This page collects calculated shear modulus and lattice parameter c for 7 crystals with the wurtzite structure. The calculations used PBEsol in ABINIT. Mean atomic masses were not calculated. They were taken from the formulas.

```
crystal  shear modulus (GPa)  mean atomic mass (u)  c (Å)
InP                    31.80                    73  6.812
LiI                     4.60                    67  7.270
MgSe                   15.61                    52  6.787
GaP                    52.16                    50  6.323
ZnO                    40.84                    41  5.215
AlP                    43.99                    29  6.345
BP                    163.68                    21  5.280
```

Of all entries, BP has the highest shear modulus, 163.68 GPa. LiI has the lowest one, 4.60 GPa. Crystals with a higher mean atomic mass mostly have a lower shear modulus. Compare InP (mean atomic mass 73 u, shear modulus 31.80 GPa) with LiI (mean atomic mass 67 u, shear modulus 4.60 GPa). Here the crystal with the higher mean atomic mass has the higher shear modulus. In the series BP 163.68 GPa, AlP 43.99 GPa, GaP 52.16 GPa, InP 31.80 GPa, the shear modulus shows no steady trend.